## Calculated minimum optical phonon frequency, Debye temperature and longitudinal speed of sound for crystals of space group C2/m that contain nickel

The table below lists the minimum optical phonon frequency, Debye temperature and longitudinal speed of sound of 19 crystals of space group C2/m that contain nickel, which I calculated with PET-OMat-S in UPET.

\begin{tabular}{lrrr}
\hline
crystal & min. optical phonon at Γ (cm⁻¹) & elastic Debye temperature (K) & longitudinal speed of sound (km/s) \\
\hline
CoNi5 & 144.1 & 494.7 & 6.01 \\
CoNi4 & 159.8 & 494.6 & 6.03 \\
TiAl6Ni & 73.5 & 491.2 & 6.78 \\
FeNi6 & 133.8 & 482.5 & 5.74 \\
Co3NiPd2O6 & 105.2 & 480.4 & 6.04 \\
V2NiSnO8 & 136.2 & 464.2 & 5.71 \\
Hf3Co4Ni2Si6 & 87.4 & 436.9 & 5.80 \\
MnCoNi2 & 117.2 & 434.7 & 5.25 \\
Al5Ni & 112.9 & 428.7 & 6.38 \\
Co2NiS4 & 123.4 & 416.9 & 5.77 \\
Nb2NiSnO8 & 125.3 & 412.9 & 5.22 \\
Ni3RuSi8 & 89.6 & 400.3 & 6.50 \\
Ni5Pd2 & 112.8 & 388.4 & 5.36 \\
Ta2NiSnO8 & 97.8 & 352.2 & 4.48 \\
ZnNiPt2 & 103.1 & 293.4 & 4.30 \\
MnNiSb6 & 65.4 & 283.7 & 4.15 \\
Li4NiPdAs4 & 75.4 & 273.3 & 4.03 \\
In2NiCu & 33.8 & 269.3 & 4.11 \\
In2Ni3Bi2 & 72.8 & 225.4 & 3.58 \\
\hline
\end{tabular}

Crystals with a higher minimum optical phonon frequency tend to have a higher Debye temperature as well, though not in every case. I find that Nb2NiSnO8 and TiAl6Ni break the tendency. Nb2NiSnO8 has the higher minimum optical phonon frequency (125.3 cm⁻¹ to 73.5 cm⁻¹), while its Debye temperature, 412.9 K, is lower than that of TiAl6Ni, 491.2 K. TiAl6Ni and In2Ni3Bi2 differ little in minimum optical phonon frequency (73.5 cm⁻¹ versus 72.8 cm⁻¹) and clearly in Debye temperature (491.2 K versus 225.4 K).